Using the unnamed code with r2SCAN, we calculated the volume per atom and degree of spin polarisation near the Fermi level of 16 crystals that contain cobalt, and the results are collected in the table. The mean atomic mass needs no calculation beyond the formula itself.

| crystal | volume per atom (Å³) | mean atomic mass (u) | degree of spin polarisation (%) |
|---|---|---|---|
| CoH (rock salt) | 6.25 | 30.0 | 58.8 |
| Al2CoB6 (R-3m) | 8.24 | 19.8 | 35.0 |
| Fe2CoNi2 (I4mm) | 11.34 | 57.6 | 67.5 |
| AlCo2 (P-3m1) | 11.45 | 48.3 | 33.9 |
| FeCo3Ge (Cmcm) | 11.46 | 61.1 | 37.9 |
| CoCu3 (Cu3Au type) | 11.57 | 62.4 | 41.0 |
| TaCo5 (C2/m) | 11.75 | 79.3 | 51.6 |
| CoNi4Pd2Pt (P4mm) | 12.44 | 87.7 | 61.7 |
| CoPdRu2Si2 (P-6m2) | 12.77 | 70.6 | 19.7 |
| Fe2Co3Pt3 (Fmmm) | 13.12 | 109.2 | 52.3 |
| CoPd (C2/m) | 13.13 | 82.7 | 72.0 |
| KCoF3 (cubic perovskite) | 13.17 | 31.0 | 100.0 |
| CoSn (CsCl type) | 15.42 | 88.8 | 40.4 |
| CoW7 (C2/m) | 15.45 | 168.2 | 5.3 |
| Co3Au3Sn2 (R-3m) | 16.88 | 125.6 | 48.1 |
| CoNiSn2 (Pmma) | 17.12 | 88.8 | 22.8 |

In this set, knowing the degree of spin polarisation near the Fermi level of a crystal says little about its mean atomic mass. KCoF3 has the highest degree of spin polarisation near the Fermi level in the table, at 100.0 %, and CoW7 the lowest, at 5.3 %.